## Calculated elastic constant C13, mean nearest-neighbour distance and minimum optical phonon frequency of crystals of space group I4/mmm

This table records the elastic constant C13, mean nearest-neighbour distance and minimum optical phonon frequency calculated for 10 crystals of space group I4/mmm. MACE was used with MACE-MPA-0+D3(BJ) throughout.

```
crystal       C13 (GPa)  mean nearest-neighbour distance (Å)  min. optical phonon at Γ (cm⁻¹)
Sc2Al2InN5        126.6                                 2.01                          -100.02
La2ZnO4           106.7                                 2.14                            35.52
Mg4ZnO5           101.3                                 2.10                           126.59
La2Ag2Ge3O10       94.5                                 2.00                            31.85
La2Hf3Ag2O10       77.0                                 2.10                          -110.40
BaLi2Ta2O7         72.9                                 2.06                            69.90
Ba3Lu2O6           55.0                                 2.27                            50.06
Mg3Zn2Se5          40.5                                 2.68                            39.75
Sr4Sb2O            22.5                                 2.82                            64.75
Cs2RbI3             2.3                                 3.71                            13.67
```

In most cases, a higher elastic constant C13 went with a smaller mean nearest-neighbour distance. The tendency did not hold for La2ZnO4 and BaLi2Ta2O7. La2ZnO4 had an elastic constant C13 of 106.7 GPa and a mean nearest-neighbour distance of 2.14 Å, while BaLi2Ta2O7 had 72.9 GPa and 2.06 Å, so the higher elastic constant C13 came with the larger mean nearest-neighbour distance. No crystal in the table had an elastic constant C13 above that of Sc2Al2InN5, which was 126.6 GPa, or below that of Cs2RbI3, which was 2.3 GPa. Negative entries in the phonon table denoted imaginary frequencies. Their presence indicated that the structure was not stable in the form computed.